### Tabulated Young's modulus, bulk modulus and density of crystals that contain aluminium

The following table contains calculated values of the Young's modulus, bulk modulus and density for 14 crystals that contain aluminium. The calculations were performed in UPET with PET-OMat-S.

```
crystal,structure,Young's modulus (GPa),bulk modulus (GPa),density (g/cm³)
Hf4Al2CN,P-3m1,231.89,141.60,10.124
Al2GaPd2Pt,Cmmm,104.36,150.98,9.936
AlRh,R-3m,193.23,166.56,7.572
AlFe3,Fm-3m,128.91,130.04,6.875
TiAlCoMo,Pmmm,154.15,163.00,6.786
Al5Ag3,Amm2,67.30,79.46,5.636
AlInTlAs3,Cm,67.10,49.55,5.622
AlIn2Sb3,P3m1,49.35,38.99,5.013
Al2GaIn2As5,Imm2,81.72,57.38,4.680
YSc2Al2N5,C2/m,289.33,188.06,4.556
AlGa3Sb2P2,I2_12_12_1,88.38,57.29,4.457
AlGa3SbAsP2,Aem2,97.41,62.65,4.355
MnAl2Si,P6_3/mmc,149.76,135.96,4.119
Al2GaSbP2,Imm2,93.75,65.95,3.597
```

As a rule, though not without exceptions, the crystals with the higher Young's modulus are also those with the higher bulk modulus. This does not hold for Hf4Al2CN and TiAlCoMo. The Young's modulus is 231.89 GPa for Hf4Al2CN and 154.15 GPa for TiAlCoMo, whereas the bulk modulus is 141.60 GPa for Hf4Al2CN and 163.00 GPa for TiAlCoMo, so that the bulk modulus of Hf4Al2CN is lower.